### Computed shear modulus, minimum optical phonon frequency, Poisson's ratio and density of crystals that contain nickel

For each of 7 crystals that contain nickel, the table gives the shear modulus, minimum optical phonon frequency, Poisson's ratio and density as calculated with MACE-MPA-0 in MACE.

```
crystal,shear modulus (GPa),min. optical phonon at Γ (cm⁻¹),Poisson's ratio,density (g/cm³)
Ni4CuAg7Sn4 (Pm),20.1,31.37,0.39,9.4
Al7Ni (C2/m),27.1,61.76,0.37,3.4
CrFeCoNi (Pmm2),91.7,110.89,0.27,8.4
TiAlNiCu (F-43m),59.5,119.27,0.33,6.2
FeCoNi2 (P4mm),80.2,122.81,0.31,8.6
NiPtMo (Imm2),122.3,124.79,0.31,13.8
FeNiPt (Imm2),86.6,128.28,0.32,13.1
```

The highest minimum optical phonon frequency in the table belongs to FeNiPt (128.28 cm⁻¹), the lowest to Ni4CuAg7Sn4 (31.37 cm⁻¹). Where the shear modulus is higher, the minimum optical phonon frequency is mostly higher too. The tendency does not hold for CrFeCoNi and FeCoNi2. With 91.7 GPa against 80.2 GPa, CrFeCoNi has the higher shear modulus, but its minimum optical phonon frequency, 110.89 cm⁻¹, is lower than that of FeCoNi2, 122.81 cm⁻¹.